Calculated values of band gap and effective electron mass are tabulated for 12 crystals that contain caesium. The method is GLLB-SC and the program GPAW 26.7.0. The geometries used here come from relaxations with PBE. The mean atomic mass needs no calculation beyond the formula itself.

\begin{tabular}{lrrrr}
\hline
crystal & structure & mean atomic mass (u) & band gap (eV) & electron mass (mₑ) \\
\hline
CsAu3O2 & P-3m1 & 126 & 3.332 & 2.133 \\
Cs2TeSe2 & Cmc2\_1 & 110 & 1.782 & 0.509 \\
Cs2PtBr6 & Fm-3m & 104 & 2.662 & 0.834 \\
CsSnBr3 & cubic perovskite & 98 & 1.424 & 0.186 \\
CsSrBr3 & P1 & 92 & 8.060 & 0.409 \\
Cs2BaPbCl6 & P4/mmm & 82 & 4.751 & 0.437 \\
Cs2SnICl5 & I4mm & 77 & 3.274 & 0.678 \\
Cs3Sb2Cl9 & P321 & 69 & 3.762 & 1.155 \\
Cs2SnCl6 & Fm-3m & 66 & 5.035 & 0.859 \\
Cs2RbYCl6 & Fm-3m & 65 & 9.125 & 0.484 \\
Cs2LiYCl6 & Fm-3m & 57 & 8.520 & 1.393 \\
Cs2KInF6 & Fm-3m & 53 & 9.866 & 0.824 \\
\hline
\end{tabular}

Cs2KInF6 has the largest band gap in the table (9.866 eV) and CsSnBr3 the smallest (1.424 eV). The band gap tends to fall as the mean atomic mass rises.

CsAu3O2 and CsSnBr3 go against this: CsAu3O2 has the higher mean atomic mass (126 u against 98 u), yet its band gap is larger (3.332 eV against 1.424 eV). Likewise, CsSrBr3 and Cs3Sb2Cl9 do not follow the pattern. CsSrBr3 has the higher mean atomic mass, 92 u against 69 u. Its band gap, however, is larger than the one obtained for Cs3Sb2Cl9: 8.060 eV compared with 3.762 eV. With almost equal mean atomic masses, 66 u for Cs2SnCl6 and 65 u for Cs2RbYCl6, the two still differ clearly in band gap (5.035 eV, 9.125 eV).